# Change in volume per atom, distance to the site's neighbours and density of states near the Fermi level of point defects in crystals that contain germanium

Values of change in volume per atom, distance to the site's neighbours and density of states near the Fermi level were computed with PBEsol in GPAW 26.7.0 for 13 point defects in crystals that contain germanium. They are listed below.

```
crystal      crystal structure                                         defect  change in volume (%)  mean distance to neighbours (Å)  DOS within 0.4 eV of the Fermi level (states/eV per atom)
VGe3                     Pm-3n                                       4.17% Si                  -0.8                           2.8827                                                      0.639
Ti2SiGe                   Cmmm                                       6.25% Nb                   0.6                           2.7988                                                      0.625
Pt3Ge2                    Cmcm                                       12.5% Bi                   3.1                           2.7561                                                      0.374
Ge                        Ia-3                                       12.5% Sb                   5.7                           2.7287                                                      0.348
TaGe2                   P6_222                     Sb-doped, cell of 27 atoms                   1.7                           2.8462                                                      0.329
NbGeSb                  P4/nmm                     As-doped, cell of 24 atoms                  -1.3                           2.9882                                                      0.277
Ta2W2Si5Ge3                 Pm                                         10% Al                   0.7                           2.7052                                                      0.270
PdPt3Si3Ge                  Pm                                       16.7% Al                   0.3                           2.6514                                                      0.240
Si3Ge2SnC2                Pmm2  25% Bi, +3% biaxial strain in the (001) plane                   4.2                           2.7074                                                      0.216
Si2Ge3C                   P3m1                                       16.7% Al                  -0.4                           2.4327                                                      0.162
SiGe2Sn                   P3m1                     As-doped, cell of 36 atoms                   0.2                           2.5994                                                      0.161
Rb2Zn3GeAs4               C222                                          25% S                   0.3                           2.5003                                                      0.157
Cd3GeS4                    R3m                     Ga-doped, cell of 32 atoms                  -0.5                           2.4540                                                      0.102
```

A larger distance to the site's neighbours usually goes together with a higher density of states near the Fermi level in this table. One exception is As-doped NbGeSb. Its distance to the site's neighbours is larger than that of Ti2SiGe with 6.25% Nb (2.9882 Å against 2.7988 Å), but its density of states near the Fermi level, 0.277 states/eV per atom, is lower than that of Ti2SiGe with 6.25% Nb, 0.625 states/eV per atom. The highest density of states near the Fermi level in the table is that of VGe3 with 4.17% Si, 0.639 states/eV per atom, and the lowest is that of Ga-doped Cd3GeS4, 0.102 states/eV per atom.